Below are longitudinal speed of sound, Poisson's ratio and volume per atom for 6 crystals that contain gallium. All numbers come from r2SCAN+D4 calculations run in VASP.

```
crystal    structure  longitudinal speed of sound (km/s)  Poisson's ratio  volume per atom (Å³)
GaN      zinc blende                               7.519            0.264                 11.32
GaP      zinc blende                               6.397            0.239                 20.03
GaAs     zinc blende                               5.086            0.241                 22.45
GaAlSb2         P3m1                               4.524            0.256                 28.87
GaSb     zinc blende                               4.160            0.254                 28.48
GaBi     zinc blende                               3.205            0.275                 31.63
```

The longitudinal speed of sound mostly runs against the volume per atom here, with some exceptions. Not every pair fits. GaAlSb2 has 28.87 Å³ for the volume per atom and GaSb has 28.48 Å³, but the longitudinal speed of sound of GaAlSb2 (4.524 km/s) is higher than that of GaSb (4.160 km/s). At 31.63 Å³, the volume per atom of GaBi is the largest in the set, while GaN sits at the bottom with 11.32 Å³.